### Calculated minimum direct gaps for crystals of two elements

For 9 crystals of two elements, the table reports the minimum direct gaps, computed at the PW91 level in FLEUR. All calculations start from structures previously relaxed with PBEsol. Unlike the other columns, the mean atomic mass is obtained from the formula alone.

```
crystal          minimum direct gap (eV)  mean atomic mass (u)
BaF2 (fluorite)                    7.040                 58.44
CO2 (P3_121)                       6.437                 14.67
CsI (rock salt)                    4.066                129.91
GeO2 (C2/c)                        3.707                 34.88
SrO (rock salt)                    3.394                 51.81
CeO2 (fluorite)                    2.102                 57.37
TiO2 (fluorite)                    1.867                 26.62
InP (wurtzite)                     0.679                 72.90
Si7Sn (P-4m2)                      0.361                 39.41
```

In this table, the minimum direct gap and the mean atomic mass show no clear relation. Within the table, the minimum direct gap is largest for BaF2, at 7.040 eV, and smallest for Si7Sn, at 0.361 eV.